Using GPAW with HSE06@PBE, we obtained the minimum direct gap, electron affinity and ionisation energy of 10 films with (0001) faces, listed below. The geometries used here come from earlier relaxations with LDA.

```
crystal          crystal structure                     film  minimum direct gap (eV)  electron affinity (eV)  ionisation energy (eV)
SiSn(0001)                    R-3m          6.9 Å, H-capped                      1.4                    3.61                   4.969
GaInO3(0001)                   R-3                    4.7 Å                      3.0                    3.52                   6.506
Si3N4(0001)                 P6_3/m                    4.3 Å                      2.8                    4.03                   6.692
Si15P2N18(0001)                  –    7 Å, P at the surface                      3.1                    3.93                   6.707
In2S3(0001)                   R-3c                   11.6 Å                      1.7                    5.66                   7.373
Al3GaO6(0001)                    –   9 Å, Ga at the surface                      5.7                    1.82                   7.503
CdSnO3(0001)                     –  15 Å, Cd at the surface                      3.1                    4.41                   7.523
LiNbO3(0001)                     –   9 Å, Li at the surface                      6.0                    1.87                   7.858
Al2O3(0001)                   R-3c                    6.5 Å                      6.7                    1.39                   8.046
GeO2(0001)                  P3_121                    9.4 Å                      4.9                    4.59                   9.485
```

The ionisation energy is highest for GeO2(0001) (9.485 eV) and lowest for SiSn(0001) (4.969 eV). The ionisation energy and the minimum direct gap broadly rise together: where the ionisation energy is higher, the minimum direct gap is mostly larger. Compare In2S3(0001) and GaInO3(0001): the ionisation energy is higher for In2S3(0001) (7.373 eV against 6.506 eV), while the minimum direct gap of In2S3(0001) is smaller (1.7 eV against 3.0 eV). On average, the ionisation energy is 6.123 eV for the 3 crystals that contain silicon and 7.756 eV for the others. In2S3(0001) and Al3GaO6(0001) are close in ionisation energy (7.373 eV, 7.503 eV) yet far apart in minimum direct gap (1.7 eV, 5.7 eV).